**Films with (11-20) faces: work function and density of states near the Fermi level**

Using PBEsol as implemented in VASP 6.6.1, we obtain the work function and density of states near the Fermi level of 7 films with (11-20) faces, shown in the table.

```
crystal           crystal structure                    film  work function (eV)  DOS within 0.2 eV of the Fermi level (states/eV per atom)
Ta3W2N5(11-20)                    –   7 Å, W at the surface                 4.9                                                      0.507
Ni2Pd(11-20)              CdI2 type                   6.5 Å                 4.7                                                      1.767
CrSb(11-20)               NiAs type                   5.9 Å                 4.5                                                      0.602
V2AlC(11-20)               P6_3/mmc                   4.3 Å                 4.2                                                      0.509
CaMgSi(11-20)                     –  9 Å, Mg at the surface                 3.8                                                      0.611
Sc2Hf3B10(11-20)                  –  8 Å, Sc at the surface                 3.7                                                      0.385
ZrTiC2(11-20)                  R-3m                   4.8 Å                 3.7                                                      0.516
```

The work function and the density of states near the Fermi level show no clear relation in this table.